### Maximum atomic spin moment and gap between filled and empty levels computed for point defects in crystals that contain selenium

The table lists the maximum atomic spin moment and gap between filled and empty levels of 15 point defects in crystals that contain selenium, as calculated with HSE06 in VASP. Prior to these calculations, the structures had been relaxed with r2SCAN.

```
crystal     crystal structure                                      defect  max. spin moment of an atom (μB)  gap between filled and empty levels (eV)
KFeSe2                   C2/c                  Mn-doped, cell of 32 atoms                             3.847                                      0.57
Bi2SeO2                I4/mmm                  Cr-doped, cell of 25 atoms                             2.892                                      0.76
PbSe2                  I4/mcm                                       25% V                             2.518                                      0.00
CdSe                 wurtzite                                      25% Ti                             1.639                                      0.53
YHSe                    P-6m2                  Bi-doped, cell of 24 atoms                             0.343                                      0.00
Mg8Se5S3                  R3m                                    11.1% As                             0.339                                      1.46
Mg2SeS                    R3m                  Sb-doped, cell of 28 atoms                             0.328                                      1.27
MgBe4Se4S                Imm2                  Sb-doped, cell of 50 atoms                             0.324                                      1.36
Zn2Cd2SeS3                R3m  Cd vacancy (site 1 of 2), cell of 31 atoms                             0.283                                      0.00
Al2CuAsSe2              I-4m2                  Bi-doped, cell of 30 atoms                             0.277                                      0.76
CdHgSeS                  P3m1                Cd vacancy, cell of 35 atoms                             0.213                                      0.05
GaSe                        –  Se-on-Ga antisite, sheet, cell of 36 atoms                             0.206                                      1.05
Ga3InSe4                    –           Hg-doped, sheet, cell of 32 atoms                             0.112                                      0.59
Cs2Se                    Pnma  Cs vacancy (3-fold site), cell of 23 atoms                             0.095                                      0.21
GaCuHg2Se4              I-42m         Cu-on-Ga antisite, cell of 32 atoms                             0.000                                      0.00
```

Sorting by the gap between filled and empty levels does not bring the maximum atomic spin moment into any recognisable order. The largest maximum atomic spin moment in the table is found for Mn-doped KFeSe2 (3.847 μB), the smallest for the Cu-on-Ga antisite in GaCuHg2Se4 (0.000 μB).